## Calculated volume per atom and formation energy of crystals of space group P6_3/mcm

The table lists the volume per atom and formation energy of 7 crystals of space group P6_3/mcm, calculated with PBEsol in VASP 6.6.1. The mean atomic mass was derived from the formula rather than computed.

```
crystal    volume per atom (Å³)  formation energy (eV/atom)  mean atomic mass (u)
Zr3Nb2Al3                 18.77                       -0.37                    68
Nb5P6                     16.40                       -0.74                    59
Hf3Nb2Al3                 18.37                       -0.33                   100
Pb5As3H                   23.74                        0.11                   140
Zr5Sn4                    21.66                       -0.69                   103
Ta3SnSe6                  23.28                       -0.79                   114
La5Ge3                    29.10                       -0.70                   114
```

On the whole, the volume per atom rose with the mean atomic mass, though not in every case. A counterexample was Hf3Nb2Al3 compared with Zr3Nb2Al3. Its mean atomic mass of 100 u exceeded the 68 u of Zr3Nb2Al3, but its volume per atom of 18.37 Å³ was smaller than the 18.77 Å³ of Zr3Nb2Al3. At the top of the range in volume per atom stood La5Ge3 with 29.10 Å³, and at the bottom Nb5P6 with 16.40 Å³. Taken as a group, the 3 crystals that contain niobium averaged 17.85 Å³ in volume per atom, the remaining ones 24.45 Å³.